## Worked example: minimum optical phonon frequency and bulk modulus of crystals of space group Pmn2_1

Here the minimum optical phonon frequency and bulk modulus of 18 crystals of space group Pmn2_1 are shown. Each value was calculated in MACE, with MACE-MPA-0 as the method.

| crystal | min. optical phonon at Γ (cm⁻¹) | bulk modulus (GPa) |
|---|---|---|
| HfIr2MoSi2 | 75.5 | 239.71 |
| Mn2CoNiP2 | 124.9 | 130.06 |
| SrMgB8 | 92.6 | 147.87 |
| TiPtSiGe | 61.9 | 135.27 |
| CoCuSi2 | 103.3 | 141.21 |
| OsTeSe | 87.2 | 150.43 |
| Al2SbAs | 63.1 | 61.97 |
| CoPdGe2 | 79.8 | 132.25 |
| CoPtW2P2 | 36.1 | 250.90 |
| Ru2SbP | 84.0 | 159.90 |
| Co2SeC | 70.7 | 113.37 |
| Sc2SnPbO6 | 64.1 | 139.80 |
| Ru2SiGe | 109.8 | 195.86 |
| FeTeSe | 94.2 | 79.57 |
| MnFeB2 | 188.9 | 208.36 |
| ZrTiSi2 | 128.7 | 146.64 |
| TaNbO4 | 66.7 | 214.65 |
| Ti2CoNiSi2 | 118.8 | 175.49 |

The bulk modulus does not follow the minimum optical phonon frequency in any clear way for the crystals listed here. The minimum optical phonon frequency of Al2SbAs (63.1 cm⁻¹) is close to that of Sc2SnPbO6 (64.1 cm⁻¹). Their bulk modulus, however, differs clearly, with 61.97 GPa for Al2SbAs against 139.80 GPa for Sc2SnPbO6.